### Crystals that contain magnesium compared by volume per atom and bulk modulus

The 14 crystals that contain magnesium in this table are compared by volume per atom and bulk modulus. The calculations used SevenNet-0 and were run in SevenNet 0.13.0.

```
crystal              volume per atom (Å³)  bulk modulus (GPa)
MgAl4CdO8 (F-43m)                  10.310               176.1
Mg5Cu2O7 (I4/mmm)                   9.636               155.4
Mg3Zn2CdO6 (Cm)                    13.023               115.1
Mg2V2O7 (C2/m)                     12.614                96.0
Sr3MgO4 (P4/mmm)                   16.015                84.9
SrMgO4 (P2_1/c)                    12.368                73.8
Ba3Mg2HgB3O9F3 (R3)                14.700                70.3
La6MgInC2 (P4/mmm)                 29.115                56.0
Mg2SnSe3 (P-3m1)                   23.418                55.6
MgAuSn (P6_3mc)                    22.874                55.2
Mg4TeSe3 (Cm)                      28.661                40.7
MgSnAs2 (R3m)                      28.940                39.5
Mg10GaBi (C2)                      22.990                37.4
BaYbMg4Bi4 (C2/m)                  33.004                29.4
```

Of the crystals listed, MgAl4CdO8 has the highest bulk modulus, 176.1 GPa, and BaYbMg4Bi4 has the lowest, 29.4 GPa. Sorted by volume per atom, the crystals fall roughly into the reverse order by bulk modulus. A larger volume per atom usually comes with a lower bulk modulus. The tendency does not hold for La6MgInC2 and Mg10GaBi. The volume per atom of La6MgInC2, 29.115 Å³, is larger than that of Mg10GaBi, 22.990 Å³, but its bulk modulus, 56.0 GPa, is higher than the 37.4 GPa of Mg10GaBi. Averaged over the 7 crystals that contain oxygen, the bulk modulus is 110.2 GPa, compared with 44.8 GPa for the rest.